### Calculated volume per atom and elastic constant C13 of crystals that contain tellurium

The table below lists the volume per atom and elastic constant C13 of 13 crystals that contain tellurium, calculated with MACE-MPA-0+D3(BJ) in MACE 0.3.16. Unlike the other columns, the mean atomic mass is determined by the formula alone and is not a result of the calculations.

```
crystal               volume per atom (Å³)  mean atomic mass (u)  C13 (GPa)
NbAg3Te3Se (R3m)                      30.4                 109.8       18.8
Zn2Cd2TeSe3 (R3m)                     27.2                  90.0       32.5
Bi2Te3 (R-3m)                         33.9                 160.2       30.8
Ga2TeSe (P-3m1)                       27.0                  86.5       14.8
WMoTe4 (P-6m2)                        24.5                 131.7       13.4
Mg2TeSe (R-3m)                        22.5                  63.8       38.7
Ag2HgSiTe4 (I-42m)                    31.1                 119.4       38.5
Ga2Tl2TeSe3 (P3m1)                    27.8                 114.1       14.6
Mg2Ga2Te2S3 (P-3m1)                   23.8                  59.9       14.4
GaTlTeSe (R3m)                        29.9                 120.2       12.4
NaLiTe (P4/nmm)                       23.4                  52.5       14.2
AlIn7Te2Se3S3 (P3m1)                  29.3                  88.7       10.9
Mg2In2Te2S3 (P-3m1)                   25.8                  70.0       13.2
```

The elastic constant C13 is highest for Mg2TeSe (38.7 GPa) and lowest for AlIn7Te2Se3S3 (10.9 GPa). A comparison of the volume per atom with the elastic constant C13 reveals no clear trend for the crystals listed.